For 10 crystals of space group Cm that contain sulfur, the band gap, effective hole mass and mean nearest-neighbour distance were calculated with rev-vdW-DF2 using VASP, and the results are collected in the following table.

<table>
<tr><th>crystal</th><th>band gap (eV)</th><th>hole mass (mₑ)</th><th>mean nearest-neighbour distance (Å)</th></tr>
<tr><td>Zr2Se3S</td><td>0.3</td><td>0.3</td><td>2.63</td></tr>
<tr><td>Mo4Te5Se2S</td><td>0.4</td><td>1.5</td><td>2.59</td></tr>
<tr><td>HfSn2SeS5</td><td>0.4</td><td>0.6</td><td>2.57</td></tr>
<tr><td>W4TeSe6S</td><td>0.8</td><td>1.0</td><td>2.53</td></tr>
<tr><td>W3TeSe2S3</td><td>0.7</td><td>0.8</td><td>2.48</td></tr>
<tr><td>Mo4Se5S3</td><td>0.8</td><td>0.9</td><td>2.46</td></tr>
<tr><td>Ga8Te2Se3S3</td><td>0.7</td><td>0.3</td><td>2.45</td></tr>
<tr><td>W3Se2S4</td><td>0.9</td><td>0.8</td><td>2.44</td></tr>
<tr><td>W4SeS7</td><td>0.9</td><td>0.7</td><td>2.43</td></tr>
<tr><td>Al4Se3S</td><td>1.2</td><td>0.5</td><td>2.41</td></tr>
</table>

In most cases, a crystal with a larger band gap has a smaller mean nearest-neighbour distance. For W4TeSe6S and Ga8Te2Se3S3 the tendency does not hold. With 0.8 eV, the band gap of W4TeSe6S is larger than the 0.7 eV of Ga8Te2Se3S3, yet its mean nearest-neighbour distance, 2.53 Å, is larger than 2.45 Å. At one end of the range lies Al4Se3S, with a band gap of 1.2 eV. At the other lies Zr2Se3S, with 0.3 eV.

Some of these crystals exist only on paper, and calculations like these do not show which of them can be made.